Crystals of four elements: densities of states near the Fermi level

The densities of states near the Fermi level given here for 14 crystals of four elements came from PBE calculations run in Quantum ESPRESSO. The structures used here had first been relaxed with PBE+D3(BJ). The mean atomic mass in the table was not a result of the calculations but followed from the formula.

```
crystal    structure  DOS within 0.2 eV of the Fermi level (states/eV per atom)  mean atomic mass (u)
CuTe2C2N2       C2/m                                                       0.11                  53.0
ScIn2AsP2      P-6m2                                                       0.12                  68.6
CuC2S2N2         P-1                                                       0.24                  25.7
TaNbH2S6          R3                                                       0.24                  46.8
TaSnSeS3        P3m1                                                       0.35                  79.1
ReMoTeS3        P3m1                                                       0.36                  84.3
HfTaSe3S        P3m1                                                       0.41                 104.7
TaWSe2S2        P3m1                                                       0.43                  97.8
PtMoTeSe3       P3m1                                                       0.43                 109.3
TaMoSe2S2      P-6m2                                                       0.45                  83.2
TaBiH2S6          R3                                                       0.60                  58.4
ScIn2BiP2      P-6m2                                                       0.60                  90.9
TaMoTeSe3       P3m1                                                       0.63                 106.9
NbBi2SbI2      P-6m2                                                       0.71                 147.7
```

Where the density of states near the Fermi level was higher, the mean atomic mass was mostly higher too. TaBiH2S6 and HfTaSe3S did not fit this. The density of states near the Fermi level of TaBiH2S6 was higher (0.60 states/eV per atom against 0.41 states/eV per atom), but its mean atomic mass, 58.4 u, was lower than the 104.7 u of HfTaSe3S. ScIn2BiP2 compared with PtMoTeSe3 is an exception too. Although the density of states near the Fermi level of ScIn2BiP2 is higher (0.60 states/eV per atom against 0.43 states/eV per atom), its mean atomic mass is lower: 90.9 u against 109.3 u. At the two ends of the range of density of states near the Fermi level stood NbBi2SbI2 with 0.71 states/eV per atom and CuTe2C2N2 with 0.11 states/eV per atom. The 3 crystals that contain bismuth averaged 0.64 states/eV per atom in density of states near the Fermi level, while all other crystals averaged 0.34 states/eV per atom.